**Computed gap between filled and empty levels and maximum atomic spin moment for point defects in crystals that contain phosphorus**

For 8 point defects in crystals that contain phosphorus, the gap between filled and empty levels and maximum atomic spin moment were calculated with r2SCAN, using VASP, and are collected in the table.

```
crystal    crystal structure                              defect  gap between filled and empty levels (eV)  max. spin moment of an atom (μB)
CdP2                  Pna2_1        Cd vacancy, cell of 23 atoms                                       0.0                             0.197
CuPN2                  I-42d          Al-doped, cell of 32 atoms                                       0.0                             0.201
GaP                 wurtzite          Se-doped, cell of 48 atoms                                       0.0                             0.200
HgP4                  P2_1/c  P-on-Hg antisite, cell of 40 atoms                                       0.3                             0.223
Cu2WP2Cl2                  –  P vacancy, sheet, cell of 27 atoms                                       0.4                             0.471
ZnSnP2                 I-42d           W-doped, cell of 32 atoms                                       0.4                             1.219
ZrP2S6                P4_2/m          Pb-doped, cell of 36 atoms                                       0.8                             0.286
Li2PNO2               Cmc2_1                               25% C                                       1.9                             0.386
```

In general, the gap between filled and empty levels is larger where the maximum atomic spin moment is larger. One exception is given by W-doped ZnSnP2 and Li2PNO2 with 25% C, with values of maximum atomic spin moment of 1.219 μB and 0.386 μB and values of gap between filled and empty levels of 0.4 eV and 1.9 eV. Here the crystal with the larger maximum atomic spin moment, W-doped ZnSnP2, has the smaller gap between filled and empty levels.